**Computed density of states near the Fermi level and formation energy for a set of crystals that contain ruthenium**

We calculated the density of states near the Fermi level and formation energy of 8 crystals that contain ruthenium at the r2SCAN level with GPAW. The values are listed in the table below. The mean atomic mass is fixed by the chemical formula and is therefore not a result of the calculations.

```
crystal    structure  DOS within 0.2 eV of the Fermi level (states/eV per atom)  formation energy (eV/atom)  mean atomic mass (u)
Sr2RuS2O2       Imm2                                                        0.4                      -1.739                  53.2
NiRuGe2       Pmc2_1                                                        0.2                      -0.288                  76.3
Ru2Si       P6_3/mmc                                                        1.3                      -0.138                  76.7
CoRu       NiAs type                                                        1.2                       0.217                  80.0
ZnRu2Ge       P4/mmm                                                        1.0                      -0.125                  85.0
TiTa2Ru3      P4/mmm                                                        0.9                      -0.508                 118.8
TaRu            R-3m                                                        1.0                      -0.031                 141.0
HfInIrRu       F-43m                                                        0.1                      -0.716                 146.7
```

The density of states near the Fermi level ranges from 0.1 states/eV per atom for HfInIrRu to 1.3 states/eV per atom for Ru2Si. Crystals with a higher density of states near the Fermi level generally also have a higher formation energy, although the trend is not without exceptions. Ru2Si and TaRu depart from this trend: Ru2Si has the higher density of states near the Fermi level (1.3 states/eV per atom against 1.0 states/eV per atom), yet its formation energy is lower (-0.138 eV/atom against -0.031 eV/atom).